## Films that contain oxygen: band gap and electron affinity

The table below lists band gap and electron affinity for 9 films that contain oxygen, calculated with r2SCAN+rVV10 in VASP 6.6.1. Crystal structures were relaxed beforehand with PBE.

```
crystal	crystal structure	film	band gap (eV)	electron affinity (eV)
TiO2(100)	–	9 Å, O at the surface	2.79	5.298
GeSnO4(010)	Cmmm	6.6 Å	1.65	6.434
Si2SO3(001)	–	7 Å, S at the surface	3.30	4.056
ZrGeO4(100)	I-4m2	7.7 Å	3.21	3.735
BaCO3(11-20)	R3m	10.8 Å	4.54	0.875
ZrTiO4(001)	P2_1	10.3 Å	3.00	1.469
Sr2MgB2O6(100)	C2/m	8.0 Å	3.86	0.810
ZrO2(100)	P4_2/nmc	5.4 Å	3.11	2.093
HfSnO4(100)	C2/m	10.5 Å	2.09	4.170
```

In most pairs of crystals, the one with the larger band gap has the smaller electron affinity. The tendency does not hold for Si2SO3(001) and ZrTiO4(001). With band gap values of 3.30 eV and 3.00 eV, the electron affinity of Si2SO3(001) is larger: 4.056 eV against 1.469 eV. Values of electron affinity range from 0.810 eV for Sr2MgB2O6(100) to 6.434 eV for GeSnO4(010).